### Minimum direct gap and mean nearest-neighbour distance for crystals that contain fluorine

The table below lists the minimum direct gap and mean nearest-neighbour distance of 10 crystals that contain fluorine, calculated with LDA in GPAW. The mean atomic mass is not a result of the calculations but follows directly from the formula.

```json
[
  {"crystal": "BaBrF", "structure": "P4/nmm", "minimum direct gap (eV)": 4.56, "mean nearest-neighbour distance (Å)": 2.85, "mean atomic mass (u)": 78.7},
  {"crystal": "RbF", "structure": "rock salt", "minimum direct gap (eV)": 5.89, "mean nearest-neighbour distance (Å)": 2.73, "mean atomic mass (u)": 52.2},
  {"crystal": "BiTeF", "structure": "P6_3mc", "minimum direct gap (eV)": 1.33, "mean nearest-neighbour distance (Å)": 2.66, "mean atomic mass (u)": 118.5},
  {"crystal": "CsPbF3", "structure": "cubic perovskite", "minimum direct gap (eV)": 2.22, "mean nearest-neighbour distance (Å)": 2.55, "mean atomic mass (u)": 79.4},
  {"crystal": "BaCuSF", "structure": "P4/nmm", "minimum direct gap (eV)": 1.44, "mean nearest-neighbour distance (Å)": 2.47, "mean atomic mass (u)": 63.0},
  {"crystal": "Sr2CaF6", "structure": "P-3m1", "minimum direct gap (eV)": 7.01, "mean nearest-neighbour distance (Å)": 2.37, "mean atomic mass (u)": 36.6},
  {"crystal": "Sc2BrNF2", "structure": "P-6m2", "minimum direct gap (eV)": 1.91, "mean nearest-neighbour distance (Å)": 2.20, "mean atomic mass (u)": 37.0},
  {"crystal": "K2WPbF12", "structure": "Cmmm", "minimum direct gap (eV)": 2.37, "mean nearest-neighbour distance (Å)": 2.00, "mean atomic mass (u)": 43.6},
  {"crystal": "ScF3", "structure": "ReO3 type", "minimum direct gap (eV)": 6.92, "mean nearest-neighbour distance (Å)": 1.98, "mean atomic mass (u)": 25.5},
  {"crystal": "LiAsF6", "structure": "R-3", "minimum direct gap (eV)": 5.51, "mean nearest-neighbour distance (Å)": 1.78, "mean atomic mass (u)": 24.5}
]
```

In general, a larger minimum direct gap goes with a lower mean atomic mass in this table, though not in every case. This does not hold for BaBrF and Sc2BrNF2. The minimum direct gap of BaBrF is larger (4.56 eV against 1.91 eV), while its mean atomic mass is higher (78.7 u against 37.0 u). At 7.01 eV, the minimum direct gap of Sr2CaF6 is the largest in the table, while BiTeF has the smallest, 1.33 eV.